This table collects calculated electron affinity, ionisation energy and minimum direct gap for 9 films with (11-20) faces, obtained with PBE in Quantum ESPRESSO. The structures were not relaxed with the method used here but with r2SCAN.

| crystal | crystal structure | film | electron affinity (eV) | ionisation energy (eV) | minimum direct gap (eV) |
|---|---|---|---|---|---|
| CsAsF6(11-20) | R-3 | 11.1 Å | 3.478 | 9.167 | 5.7 |
| MgZnO2(11-20) | P-6m2 | 7.0 Å | 3.378 | 4.763 | 2.4 |
| LaCuO2(11-20) | R-3m | 5.7 Å | 1.525 | 3.227 | 1.7 |
| AlTlAsP(11-20) | P3m1 | 12.3 Å | 4.254 | 4.798 | 0.6 |
| NaBiF4(11-20) | R-3m | 4.0 Å | 2.279 | 6.734 | 4.5 |
| ZnSiN2(11-20) | P3m1 | 9.1 Å | 3.943 | 5.040 | 1.1 |
| NaLaO2(11-20) | R-3m | 5.4 Å | 1.594 | 3.351 | 1.8 |
| Cs2O(11-20) | R-3m | 4.1 Å | 1.304 | 2.065 | 0.8 |
| CdHgSeS(11-20) | R3m | 6.4 Å | 4.456 | 5.558 | 1.1 |

The electron affinity and the ionisation energy tend to rise together across the table. AlTlAsP(11-20) has a larger electron affinity than NaBiF4(11-20), 4.254 eV against 2.279 eV. Its ionisation energy is nevertheless lower, 4.798 eV against 6.734 eV. The mean electron affinity is 1.950 eV for the 4 crystals that contain oxygen and 3.682 eV for the others. The electron affinity ranges from 1.304 eV for Cs2O(11-20) to 4.456 eV for CdHgSeS(11-20).